For 11 crystals of space group P4mm that contain arsenic, the table lists the density of states near the Fermi level and lattice parameter c as computed with PBE. I ran all calculations in GPAW 26.7.0.

```
crystal,DOS within 0.2 eV of the Fermi level (states/eV per atom),c (Å)
LiZnFe2As2,0.58,5.734
Na2Re2AsP,0.50,7.199
Au4SbAs,0.43,6.644
Ag4SbAs,0.42,6.767
Cu2PbAsP,0.37,7.420
Zn4SbAs,0.35,6.691
SrPd2AsP,0.35,5.368
Cu4SbAs,0.34,6.049
BaPd2AsP,0.32,5.779
Zn2CdAsP,0.23,6.672
Ca2Hg2SbAs,0.14,5.847
```

Within this table, the density of states near the Fermi level and the lattice parameter c appear to be unrelated. I find the largest lattice parameter c for Cu2PbAsP and the smallest for SrPd2AsP, at 7.420 Å and 5.368 Å respectively. Along the series Cu4SbAs 6.049 Å, Ag4SbAs 6.767 Å, Au4SbAs 6.644 Å, the lattice parameter c does not change in one direction throughout.